For 14 crystals of space group I4mm that contain sulfur, I ran PET-OMAD-S calculations in UPET 0.3.1 and collected the maximum zone-centre phonon frequency without LO shift, formation energy and minimum optical phonon frequency in the table below. Unlike the other columns, the mean atomic mass comes from the formula, not from the calculations.

| crystal | max. phonon at Γ, no LO shift (cm⁻¹) | formation energy (eV/atom) | mean atomic mass (u) | min. optical phonon at Γ (cm⁻¹) |
|---|---|---|---|---|
| Ba3Zr2Te3S4 | 418 | −1.5380 | 92.1 | 22 |
| Mg4PbSe2S3 | 342 | −1.1590 | 55.9 | 22 |
| Hg4PbSe2S3 | 275 | −0.1397 | 126.4 | 19 |
| Zn4PbSe2S3 | 301 | −0.4451 | 72.3 | 14 |
| CdSnPbS3 | 260 | −0.5050 | 89.1 | −28 |
| SnPb4Te2S3 | 203 | −0.4289 | 129.9 | −31 |
| MgCdSn2PbS5 | 314 | −0.6623 | 74.2 | −33 |
| HgSnPbS3 | 256 | −0.3546 | 103.8 | −41 |
| MgSnPbS3 | 324 | −0.7820 | 74.4 | −43 |
| HgSnPb3S5 | 260 | −0.4258 | 110.1 | −59 |
| CdSnPb3S5 | 262 | −0.5170 | 101.3 | −60 |
| MgSnPb3S5 | 323 | −0.6800 | 92.5 | −92 |
| ZnSnPbS3 | 322 | −0.4820 | 81.2 | −133 |
| ZnSnPb3S5 | 320 | −0.4943 | 96.6 | −141 |

- Ba3Zr2Te3S4 sits at the low end with a formation energy of −1.5380 eV/atom, and Hg4PbSe2S3 at the high end with −0.1397 eV/atom.
- The formation energy and the maximum zone-centre phonon frequency without LO shift tend to move in opposite directions in this table.
- An exception to this is Hg4PbSe2S3 compared with SnPb4Te2S3. Its formation energy is higher (−0.1397 eV/atom against −0.4289 eV/atom), and still its maximum zone-centre phonon frequency without LO shift (275 cm⁻¹) is higher than that of SnPb4Te2S3 (203 cm⁻¹).
- The trend also fails for Zn4PbSe2S3 and CdSnPbS3. For Zn4PbSe2S3 the formation energy is −0.4451 eV/atom, against −0.5050 eV/atom for CdSnPbS3, so its formation energy is higher. Its maximum zone-centre phonon frequency without LO shift, however, is higher: 301 cm⁻¹ compared with 260 cm⁻¹.
- The 3 crystals that contain mercury have a mean formation energy of −0.3067 eV/atom, against −0.6994 eV/atom for the rest.
- Replacing one element by the next one down its group changes the formation energy without a consistent direction: ZnSnPb3S5 −0.4943 eV/atom, CdSnPb3S5 −0.5170 eV/atom, HgSnPb3S5 −0.4258 eV/atom.

The table lists imaginary phonon frequencies as negative numbers. If one appears, the structure in this form is not stable.